Minimum direct gap and mean nearest-neighbour distance of sheets that contain selenium

The table below lists the minimum direct gap and mean nearest-neighbour distance of 9 sheets that contain selenium, all calculated with r2SCAN in VASP 6.6.1.

```
crystal	minimum direct gap (eV)	mean nearest-neighbour distance (Å)
Al6Te3SeS2	2.01	2.452
W3MoSeS7	1.80	2.416
Pt2Se3S	1.80	2.456
Mo4Se7S	1.54	2.487
ZrHfSn2Se8	1.35	2.672
HfSn2Se3S3	1.25	2.587
HfPtSe3S	1.07	2.515
GeBi2Te2Se2	1.06	2.913
ZrTiSe2S2	0.32	2.516
```

As a rule of thumb, a larger mean nearest-neighbour distance goes with a smaller minimum direct gap in this table, with some exceptions. ZrHfSn2Se8 and HfPtSe3S go against this. Although ZrHfSn2Se8 has the larger mean nearest-neighbour distance of the two (2.672 Å and 2.515 Å), its minimum direct gap of 1.35 eV is larger than the 1.07 eV of HfPtSe3S. Of all the crystals in the table, Al6Te3SeS2 has the largest minimum direct gap, 2.01 eV, and ZrTiSe2S2 the smallest, 0.32 eV. Although HfPtSe3S and ZrTiSe2S2 are nearly equal in mean nearest-neighbour distance, at 2.515 Å and 2.516 Å, they differ clearly in minimum direct gap, at 1.07 eV and 0.32 eV.